This table gives the formation energy and net spin moment per atom outside the frozen 4f shells of 11 crystals that contain dysprosium as calculated with PBE in VASP 6.6.1. The mean atomic mass is given for reference and is obtained from the formula alone.

| crystal | structure | mean atomic mass (u) | formation energy (eV/atom) | net moment per atom, without frozen 4f (μB) |
|---|---|---|---|---|
| Dy6NiSi2Se14 | P3 | 95 | -1.623 | 0.087 |
| Dy3GaFeSe7 | P6_3 | 97 | -1.560 | 0.000 |
| Dy3Co2Si3 | Cmcm | 86 | -0.745 | 0.119 |
| Ca2DyCoSb3 | Pnma | 95 | -0.713 | 0.283 |
| DyNiGe2 | Immm | 92 | -0.706 | 0.000 |
| Dy3Cr2Si2As | Cmcm | 90 | -0.656 | 0.502 |
| Dy2CrGe2 | C2/m | 104 | -0.595 | 0.000 |
| DyAl6GaFe5 | Imm2 | 52 | -0.387 | 0.651 |
| DyY9In3Fe | P6_3/mmc | 97 | -0.283 | 0.000 |
| DyTiFe11 | Imm2 | 63 | -0.080 | 1.629 |
| LaDyCr10 | Immm | 68 | 0.367 | 0.552 |

The mean atomic mass and the net spin moment per atom outside the frozen 4f shells move mostly in opposite directions: a higher mean atomic mass usually goes with a smaller net spin moment per atom outside the frozen 4f shells. Dy6NiSi2Se14 and DyNiGe2 go against this tendency: Dy6NiSi2Se14 has the higher mean atomic mass (95 u against 92 u), yet its net spin moment per atom outside the frozen 4f shells is larger, 0.087 μB against 0.000 μB.